In the table that follows, 7 crystals of space group P6/mmm are listed together with their density of states near the Fermi level and Fermi velocity, as calculated with RPBE in GPAW. Relaxation of the crystal structures had been carried out with PBEsol before the present calculations were made. No calculation enters the mean atomic mass, which is fixed by the formula of each crystal.

| crystal | DOS within 0.2 eV of the Fermi level (states/eV per atom) | mean Fermi velocity (×10⁵ m/s) | mean atomic mass (u) |
|---|---|---|---|
| TaB2 | 0.3 | 8.76 | 68 |
| NbB2 | 0.3 | 8.25 | 38 |
| VB2 | 0.4 | 5.04 | 24 |
| MoB2 | 0.5 | 6.49 | 39 |
| CrAl2 | 0.7 | 2.57 | 35 |
| CrB2 | 0.9 | 2.57 | 25 |
| CrP2 | 0.9 | 4.01 | 38 |

Crystals with a higher density of states near the Fermi level tend to have a lower Fermi velocity. An exception is provided by CrP2 and CrAl2. The density of states near the Fermi level is higher for CrP2, at 0.9 states/eV per atom compared with 0.7 states/eV per atom, yet the Fermi velocity of CrP2 is higher, at 4.01 ×10⁵ m/s compared with 2.57 ×10⁵ m/s.

In the series VB2 5.04 ×10⁵ m/s, NbB2 8.25 ×10⁵ m/s, TaB2 8.76 ×10⁵ m/s, in which a single element is replaced by the next one down its group, the Fermi velocity rises at each step. The mean Fermi velocity is 3.05 ×10⁵ m/s among the 3 crystals that contain chromium and 7.13 ×10⁵ m/s among the remaining ones.